Listed here are 10 films with (010) faces together with their band gap and electron affinity, each calculated with r2SCAN+D3(BJ) in the unnamed code. The structures used here are those obtained from a relaxation with PBEsol.

| crystal | crystal structure | film | band gap (eV) | electron affinity (eV) |
|---|---|---|---|---|
| GeSn2N4(010) | P2_1/m | 6.6 Å | 0.70 | 5.4 |
| NbVO4(010) | P2_1/c | 4.7 Å | 0.59 | 4.9 |
| AlGa2In3As3P3(010) | Cm | 6.1 Å | 0.67 | 4.8 |
| CdSbS2Br(010) | C2/m | 5.9 Å | 1.33 | 4.7 |
| GaInN2(010) | Cm | 8.4 Å | 1.09 | 4.6 |
| CaZrS3(010) | Pnma | 5.5 Å | 2.05 | 4.3 |
| AlGaIn2As3P(010) | Cm | 10.3 Å | 1.17 | 4.2 |
| MgZnCdO3(010) | Cm | 6.6 Å | 1.87 | 4.0 |
| RbTlTe(010) | Pnma | 10.2 Å | 1.60 | 2.3 |
| Sc3AlN4(010) | C2/m | 6.2 Å | 1.38 | 2.2 |

The largest band gap in the table belongs to CaZrS3(010), at 2.05 eV. The smallest belongs to NbVO4(010), at 0.59 eV. A larger electron affinity generally goes together with a smaller band gap in this table. CaZrS3(010) and Sc3AlN4(010) run against this tendency. CaZrS3(010) has the larger electron affinity of the two (4.3 eV against 2.2 eV), yet its band gap is larger (2.05 eV against 1.38 eV).